We ran MACE-MPA-0 calculations in MACE for 10 crystals of space group P4mm, and the table gives their density and formation energy. The mean atomic mass is not a result of the calculations. It follows directly from the formula.

```
crystal,density (g/cm³),formation energy (eV/atom),mean atomic mass (u)
MnFePdPt,11.6,-0.17,103.1
TiFeNiPt,10.8,-0.40,89.4
NiPd,10.3,0.02,82.6
HfSnPb2O6,9.3,-2.13,80.8
TiCr2WC2,9.2,-0.35,60.0
VPtRu3Si5,8.9,-0.48,69.0
Ti5Co11,7.6,-0.23,55.5
Ti2HgC2,6.4,0.07,64.1
Ti2HgN2,6.3,-0.87,64.9
CaHfO3,6.3,-3.45,53.3
```

The mean atomic mass and the density tend to rise together: a higher mean atomic mass usually comes with a higher density. Ti2HgN2 and Ti5Co11 go against this. The mean atomic mass is 64.9 u for Ti2HgN2 and 55.5 u for Ti5Co11, while the density is 6.3 g/cm³ for Ti2HgN2 and 7.6 g/cm³ for Ti5Co11, so Ti2HgN2 has the lower density despite its higher mean atomic mass.

Ti2HgN2 is less dense than Ti5Co11 even though its atoms are heavier. The reason is that they take up more room, 17.135 Å³ per atom against 12.076 Å³. For the 3 crystals that contain platinum, the mean density is 10.4 g/cm³. For all other crystals it is 7.9 g/cm³.